### Computed band gap and maximum atomic spin moment of crystals that contain oxygen

For 9 crystals that contain oxygen we compute the band gap and maximum atomic spin moment with PBEsol+U in VASP. The table gives the values. We first relax all structures with PBEsol and then run the calculations on them. The formula fixes the mean atomic mass, so this column is not a calculated result.

| crystal | band gap (eV) | mean atomic mass (u) | max. spin moment of an atom (μB) |
|---|---|---|---|
| TaFePb2O6 (Pmna) | 0.59 | 74.7 | 4.3 |
| RuBiO3 (cubic perovskite) | 0.00 | 71.6 | 0.7 |
| La2TiGaO6 (P4/mmm) | 0.00 | 49.1 | 0.6 |
| HfVO4 (P-4m2) | 0.52 | 48.9 | 1.1 |
| Gd2Ti2O7 (Fd-3m) | 3.45 | 47.5 | 6.8 |
| V2CdSnO6 (R3) | 0.00 | 42.9 | 1.3 |
| HfV3O8 (Pmmm) | 0.47 | 38.3 | 1.1 |
| ZnNi2O4 (I4_1/a) | 0.00 | 35.3 | 1.2 |
| KCrO2 (C2/m) | 2.87 | 30.8 | 2.9 |

The table shows a tendency for the maximum atomic spin moment to increase with the band gap. A case that does not fit is the comparison of HfVO4 (band gap 0.52 eV, maximum atomic spin moment 1.1 μB) with V2CdSnO6 (band gap 0.00 eV, maximum atomic spin moment 1.3 μB), where the larger band gap is accompanied by a smaller maximum atomic spin moment.